I calculated the band gaps of 10 crystals that contain boron with AM05, using VASP 6.6.1, and the values are collected below. The geometries used here had been relaxed with PBE in advance. The mean atomic mass is taken from the formula and is not an output of the calculations.

<table>
<tr><th>crystal</th><th>structure</th><th>mean atomic mass (u)</th><th>band gap (eV)</th></tr>
<tr><td>Re3B</td><td>Cmcm</td><td>142</td><td>0.00</td></tr>
<tr><td>In3BP3N</td><td>Amm2</td><td>58</td><td>0.00</td></tr>
<tr><td>GaBAs2</td><td>R3m</td><td>58</td><td>0.18</td></tr>
<tr><td>AgRh3B4</td><td>Pmm2</td><td>57</td><td>0.00</td></tr>
<tr><td>Zn2Co6BN</td><td>P4/mmm</td><td>51</td><td>0.00</td></tr>
<tr><td>Mn6Zn2BN</td><td>P4/mmm</td><td>49</td><td>0.00</td></tr>
<tr><td>BAs</td><td>zinc blende</td><td>43</td><td>1.14</td></tr>
<tr><td>LaGaB2O6</td><td>R3</td><td>33</td><td>3.49</td></tr>
<tr><td>Li3CuB4C4</td><td>P2/m</td><td>15</td><td>0.24</td></tr>
<tr><td>AlB5N6</td><td>P31m</td><td>14</td><td>4.96</td></tr>
</table>

The mean atomic mass and the band gap tend to run against each other: a higher mean atomic mass mostly comes with a smaller band gap. One exception is GaBAs2: its mean atomic mass is higher than that of Mn6Zn2BN (58 u against 49 u), yet its band gap is larger (0.18 eV against 0.00 eV). Band gaps calculated with AM05 are usually smaller than measured ones.